# Densities of states near the Fermi level of crystals of four elements from calculation

We calculate the densities of states near the Fermi level of 9 crystals of four elements with r2SCAN, using VASP, and collect the results in the table below. You start from structures that were already relaxed with PBEsol. Unlike the other columns, the mean atomic mass comes from the chemical formula, not from a calculation.

| crystal | mean atomic mass (u) | DOS within 0.2 eV of the Fermi level (states/eV per atom) |
|---|---|---|
| AlNiCuRu (P4mm) | 62.57 | 0.94 |
| NiPd2PtSi2 (P-4m2) | 87.13 | 0.48 |
| ZrSi2SnC2 (Imm2) | 48.35 | 0.42 |
| ZrTa2NbSi4 (Pmmm) | 82.30 | 0.40 |
| Sr2NbSnO6 (P4/m) | 48.29 | 0.36 |
| Al2Cd4AuIr (R3m) | 111.60 | 0.34 |
| Ni2PdPtGe4 (Pm) | 88.68 | 0.26 |
| CaNiAuP2 (I-4m2) | 71.54 | 0.26 |
| CaLi4MgSi2 (R3m) | 18.54 | 0.10 |

AlNiCuRu has the highest density of states near the Fermi level in the table, 0.94 states/eV per atom, and CaLi4MgSi2 has the lowest, 0.10 states/eV per atom. The mean atomic mass goes up and down with no clear dependence on the density of states near the Fermi level.

Not every crystal here is known to exist. Calculations of this kind do not show which ones can be made.